We ran PBEsol calculations in VASP for 10 tin-doped crystals, and the table shows the resulting change in volume per atom and distance to the site's neighbours.

```
crystal	crystal structure	defect	change in volume (%)	mean distance to neighbours (Å)
Mg2Ge	antifluorite	Sn-doped, cell of 24 atoms	2.350	2.84
AlGaIn2As4	R3m	Sn-doped, cell of 32 atoms	2.100	2.67
AlIr	CsCl type	Sn-doped, cell of 32 atoms	1.952	2.66
Al5Rh4Ir	P4/m	Sn-doped, cell of 30 atoms	1.928	2.64
Ba2TaAlO6	P4/mmm	Sn-doped, cell of 40 atoms	1.767	2.08
Al2Ga3As5	R3m	Sn-doped, cell of 30 atoms	1.658	2.57
Al2PN	P3m1	Sn-doped, +1% biaxial strain in the (0001) plane, cell of 36 atoms	1.235	2.14
AlInO3	R32	Sn-doped, cell of 40 atoms	0.847	2.13
InBi	zinc blende	Sn-doped, cell of 32 atoms	0.693	2.95
InAs	wurtzite	Sn-doped, cell of 36 atoms	0.595	2.67
```

The distance to the site's neighbours spans from 2.08 Å for Sn-doped Ba2TaAlO6 up to 2.95 Å for Sn-doped InBi. Knowing the change in volume per atom of a crystal here tells you little about its distance to the site's neighbours. Of the crystals in the table, 7 contain aluminium. Their mean distance to the site's neighbours is 2.41 Å, while the rest average 2.82 Å.